### Table of minimum direct gaps for crystals that contain selenium

Calculations with GLLB-SC in GPAW 26.7.0 gave the minimum direct gaps listed here for 21 crystals that contain selenium. Before these calculations, all structures had been relaxed with LDA. Unlike the other columns, the mean atomic mass follows directly from each formula.

| crystal | structure | minimum direct gap (eV) | mean atomic mass (u) |
|---|---|---|---|
| Mg3SeS2 | P-3m1 | 5.202 | 36 |
| Ge3TeSeS | P3m1 | 0.508 | 76 |
| Cd2SeS | P3m1 | 1.734 | 84 |
| MgHgSe2 | P3m1 | 1.097 | 96 |
| Pb4Te2SeS | C2/m | 1.001 | 149 |
| Ag2Se | Pn-3m | 2.946 | 98 |
| MgZnSe2 | P6_3mc | 3.096 | 62 |
| MgPbTeSe | P3m1 | 2.214 | 110 |
| ZnCdSeS | P3m1 | 2.417 | 72 |
| MgCdSe2 | P3m1 | 2.795 | 74 |
| Zn2CdSe3 | P3m1 | 1.833 | 80 |
| ZnCd3Te2Se2 | Cmm2 | 1.377 | 102 |
| Pb3TeSeS | P3m1 | 0.884 | 143 |
| Y4Te4SeS | Imm2 | 1.841 | 98 |
| GaCuSe2 | I-42d | 1.141 | 73 |
| MgHgSe2 | R3m | 1.068 | 96 |
| Sc2GeTe3Se | Imm2 | 0.743 | 89 |
| K2Se | P6_3/mmc | 4.807 | 52 |
| Pb2TeSe | R-3m | 0.916 | 155 |
| Be3CdSe3S | R3m | 4.245 | 51 |
| Zn3SeS2 | Cc | 3.442 | 57 |

Across the table, the minimum direct gap tends to be smaller in crystals whose mean atomic mass is higher. MgPbTeSe and Ge3TeSeS go against this tendency. The mean atomic mass of MgPbTeSe is higher (110 u against 76 u), yet its minimum direct gap is larger: 2.214 eV against 0.508 eV. The minimum direct gap is largest for Mg3SeS2 (5.202 eV) and smallest for Ge3TeSeS (0.508 eV).